### Gap between filled and empty levels and substitution energy computed for a set of point defects in crystals that contain zinc

Computed values of the gap between filled and empty levels and substitution energy are given for 8 point defects in crystals that contain zinc. We used r2SCAN within GPAW.

| crystal | crystal structure | defect | gap between filled and empty levels (eV) | substitution energy (eV) |
|---|---|---|---|---|
| Zn2HgS3 | P3m1 | P-doped, cell of 36 atoms | 0.0 | 1.7 |
| ZnCd3Se4 | P-43m | Hg-doped, cell of 32 atoms | 1.0 | 1.1 |
| ZnCdSeS | P3m1 | Te-doped, cell of 36 atoms | 1.2 | 0.5 |
| RbZn4As3 | P4/mmm | Cs-doped, cell of 32 atoms | 0.2 | -0.1 |
| ZnHgSeS | Pmm2 | In-doped, cell of 32 atoms | 0.0 | -0.2 |
| Zn2Cd3HgS6 | Cm | Mg-doped, cell of 36 atoms | 1.5 | -1.7 |
| Zn4TeSe3 | P-43m | S-doped, cell of 32 atoms | 1.7 | -1.0 |
| Zn2CdSe3 | P3m1 | Ga-doped, cell of 24 atoms | 0.0 | 1.4 |

A larger gap between filled and empty levels usually goes with a lower substitution energy in this set. Hg-doped ZnCd3Se4 and In-doped ZnHgSeS run against this trend. Hg-doped ZnCd3Se4 has the larger gap between filled and empty levels (1.0 eV against 0.0 eV). Yet its substitution energy is higher (1.1 eV against -0.2 eV).

We consider neutral defects only. Their energies assume exchange of atoms with the pure elements.